Listed below are 7 crystals of space group Fmm2 that contain silicon together with their lattice parameter b and density, as obtained from calculations with LDA in SIESTA.

| crystal | b (Å) | density (g/cm³) |
|---|---|---|
| Si3C | 8.925 | 2.638 |
| Si3Ge2C3 | 6.729 | 4.217 |
| ZrTa2MoSi2 | 8.688 | 10.629 |
| ZrHfTa2Si2 | 8.995 | 11.520 |
| ZrTa2NbSi2 | 8.823 | 10.319 |
| Si3Sn | 9.594 | 3.459 |
| SiC3 | 6.733 | 3.196 |

The crystals Si3Sn and Si3Ge2C3 mark the two ends of the range in lattice parameter b, with 9.594 Å and 6.729 Å, respectively. No clear relation between lattice parameter b and density can be seen in this table.